For 8 crystals of space group I-42m that contain phosphorus I ran PBEsol calculations in GPAW 26.7.0. The table shows the resulting effective electron mass and lattice parameter a.

| crystal | electron mass (mₑ) | a (Å) |
|---|---|---|
| Al4Sb2AsP | 0.170 | 5.8594 |
| In2CdGeP4 | 0.061 | 5.7932 |
| B4Sb2AsP | 0.304 | 4.9196 |
| Li3PS4 | 1.141 | 5.5719 |
| KAg2PS4 | 0.228 | 6.5074 |
| Al4As3P | 0.302 | 5.6319 |
| Al4SbAs2P | 0.227 | 5.7519 |
| In4AsP3 | 0.028 | 5.9204 |

I get the largest lattice parameter a for KAg2PS4, 6.5074 Å, and the smallest lattice parameter a for B4Sb2AsP, 4.9196 Å. I see a tendency for a larger lattice parameter a to come with a smaller effective electron mass, with a few entries that don't follow it. It doesn't hold for every pair. For KAg2PS4 I get a lattice parameter a of 6.5074 Å and an effective electron mass of 0.228 mₑ, for In2CdGeP4 a lattice parameter a of 5.7932 Å and an effective electron mass of 0.061 mₑ, so KAg2PS4 has the larger lattice parameter a but its effective electron mass is larger.